**Crystals that contain selenium: band gap and density**

For 9 crystals that contain selenium, the band gap and density were calculated with PBE in GPAW 26.7.0. The values are given below. The mean atomic mass requires no calculation beyond the formula.

| crystal | structure | band gap (eV) | density (g/cm³) | mean atomic mass (u) |
|---|---|---|---|---|
| Al4TeSeS2 | Pm | 1.535 | 2.9 | 47.3 |
| MgZn3Se2S2 | Pm | 1.597 | 4.1 | 55.3 |
| Ba3SiSe | P3m1 | 0.413 | 4.2 | 103.8 |
| SrCaCu2Se4 | P4/mmm | 0.000 | 4.9 | 71.3 |
| Cd2SeS | R3m | 0.608 | 5.0 | 84.0 |
| Cd6TeSe2S3 | P31m | 0.521 | 5.1 | 88.0 |
| Cd3HgSe2S2 | P3m1 | 0.252 | 5.6 | 95.0 |
| GeSb2Se4 | I-4m2 | 0.000 | 5.6 | 90.3 |
| YFeNi4Se8 | F-43m | 0.000 | 5.8 | 72.2 |

A larger band gap tends to go with a lower density, though not in every case. Against the tendency, the density of Cd2SeS is higher than that of Ba3SiSe (5.0 g/cm³ against 4.2 g/cm³), although Cd2SeS has the larger band gap (0.608 eV against 0.413 eV). A further exception is found for Cd6TeSe2S3 and SrCaCu2Se4: Cd6TeSe2S3 has the larger band gap (0.521 eV against 0.000 eV), yet its density is higher than that of SrCaCu2Se4 (5.1 g/cm³ against 4.9 g/cm³).

It should be kept in mind that PBE usually gives band gaps smaller than those measured.